# Density of states near the Fermi level and work function of films with (100) faces that contain platinum, calculated values

This entry collects the density of states near the Fermi level and work function of 12 films with (100) faces that contain platinum. The values are results of PBEsol calculations performed with VASP.

| crystal | crystal structure | film | DOS within 0.2 eV of the Fermi level (states/eV per atom) | work function (eV) |
|---|---|---|---|---|
| PtSi(100) | Pnma | 11.1 Å | 0.28 | 5.1 |
| InPt2As(100) | Pmn2_1 | 7.4 Å | 0.38 | 4.6 |
| ZrPtSi2(100) | Pmn2_1 | 8.1 Å | 0.38 | 4.2 |
| Pt2SiGe(100) | Pmn2_1 | 7.2 Å | 0.41 | 4.9 |
| PtSnTe4(100) | C2/m | 16.4 Å | 0.42 | 4.6 |
| PtGe(100) | Pnma | 8.6 Å | 0.45 | 4.9 |
| CoPtSi2(100) | Pmn2_1 | 8.6 Å | 0.52 | 4.9 |
| Cu2Pt(100) | I4/mmm | 4.1 Å | 0.74 | 5.1 |
| AlCo2Pt(100) | I4/mmm | 7.3 Å | 1.23 | 4.8 |
| Ni3Pd2Pt(100) | – | 13 Å, Pt at the surface | 1.70 | 5.5 |
| NiPdPt3(100) | – | 8 Å, Ni at the surface | 1.77 | 5.2 |
| Hf4CdPt(100) | C2/m | 5.6 Å | 2.05 | 3.9 |

The work function ranges from 3.9 eV for Hf4CdPt(100) to 5.5 eV for Ni3Pd2Pt(100). The work function and the density of states near the Fermi level do not appear to be related in any systematic way here.